Point defects in crystals that contain nitrogen and their maximum gap near the Fermi level and maximum atomic spin moment

We calculated the maximum gap near the Fermi level and maximum atomic spin moment of 12 point defects in crystals that contain nitrogen with PBEsol, using Quantum ESPRESSO 7.5, and the results are listed below. The geometries come from an earlier relaxation with PBE.

\begin{tabular}{lrrrr}
\hline
crystal & crystal structure & defect & max. gap near the Fermi level (eV) & max. spin moment of an atom (μB) \\
\hline
AlN & wurtzite & C-doped, cell of 36 atoms & 3.18 & 0.33 \\
Si3N4 & P31c & S-doped, cell of 28 atoms & 2.36 & 0.09 \\
AlBN2 & – & N vacancy (next to 2 B), sheet, cell of 31 atoms & 1.39 & 0.07 \\
V3Sb3N8 & R3 & Ge-doped, cell of 28 atoms & 0.98 & 0.12 \\
Al3InN4 & P-43m & Cd-doped, cell of 32 atoms & 2.04 & 0.12 \\
ScAlN2 & P-4m2 & Al vacancy, cell of 31 atoms & 2.37 & 0.39 \\
Si3Ge3N8 & R3 & C-doped, cell of 28 atoms & 1.20 & 0.37 \\
Si2GeN4 & Cc & Ge vacancy, cell of 27 atoms & 2.44 & 0.46 \\
Na3BN2 & P2\_1/c & Hg-doped, cell of 24 atoms & 0.95 & 0.36 \\
Ge2SiN4 & Pm & Ge vacancy (site 1 of 4), cell of 41 atoms & 2.07 & 0.65 \\
Si5GeN8 & Pm & C-doped, cell of 28 atoms & 2.13 & 0.38 \\
Si2N2O & Cmc2\_1 & Se-doped, cell of 30 atoms & 2.55 & 0.10 \\
\hline
\end{tabular}

- The maximum atomic spin moment ranges from 0.07 μB for the N vacancy in AlBN2 up to 0.65 μB for the Ge vacancy in Ge2SiN4.
- In this table there is no clear relation between maximum gap near the Fermi level and maximum atomic spin moment.
- The 4 crystals that contain germanium have a mean maximum atomic spin moment of 0.47 μB. For the others the mean is 0.20 μB.